Young's modulus and band gap for crystals that contain potassium: calculated values

Below, the Young's modulus and band gap are listed for 10 crystals that contain potassium. These values were obtained from calculations with r2SCAN in VASP 6.6.1.

| crystal | Young's modulus (GPa) | band gap (eV) |
|---|---|---|
| K5Ca2P3 (I4/mmm) | 39.8 | 0.947 |
| KSnP (P6_3mc) | 52.0 | 1.195 |
| K2NiCl4 (P4/mmm) | 24.6 | 0.852 |
| KSnAs (P6_3mc) | 46.2 | 0.676 |
| KMgF3 (cubic perovskite) | 130.4 | 8.338 |
| KLaSn2O6 (P4/mmm) | 240.3 | 2.261 |
| KSnSb (P6_3mc) | 36.9 | 0.526 |
| KNaSe (half-Heusler) | 20.3 | 2.547 |
| CsKCdSe2 (P-4m2) | 22.4 | 1.247 |
| KI (rock salt) | 16.9 | 4.576 |

The Young's modulus is highest for KLaSn2O6 (240.3 GPa) and lowest for KI (16.9 GPa). No clear tendency is found when the band gap is compared with the Young's modulus in this set. When one element is exchanged for heavier members of the same group, as in KSnP 52.0 GPa, KSnAs 46.2 GPa, KSnSb 36.9 GPa, the Young's modulus falls at each step.